### Crystals that contain sodium: band gaps

For 16 crystals that contain sodium, the table gives the band gaps as r2SCAN calculations in GPAW 26.7.0 yield them. The structures we use had previously been relaxed with a different method, PBEsol. The calculations play no part in the mean atomic mass, which the formula already gives.

```
crystal,structure,mean atomic mass (u),band gap (eV)
Rb2NaScF6,Fm-3m,35.29,7.906
NaCl,rock salt,29.22,5.995
NaI,rock salt,74.95,4.541
Na2TaNbO6,Pm,41.58,2.644
KNaTe,half-Heusler,63.23,2.623
NaAlS2,I4_1/amd,28.52,2.604
RbK3Na4Se4,P-43m,50.88,2.523
NaNbO3,Amm2,32.78,2.491
NaSrHfBiO6,F-43m,59.41,2.269
NaNbO3,P4/mbm,32.78,2.132
Na2SnAs2S6,P-3,46.08,1.279
Na2Se3,Cmc2_1,56.58,0.770
NaSi,CsCl type,25.54,0.000
NaSi,rock salt,25.54,0.000
Na2TlBC2,P-6m2,47.53,0.000
NaAu2N,P4/mmm,107.73,0.000
```

The band gap and the mean atomic mass show no clear relation in this table. The band gap hardly separates KNaTe from NaAlS2, at 2.623 eV and 2.604 eV, while the mean atomic mass does, at 63.23 u and 28.52 u.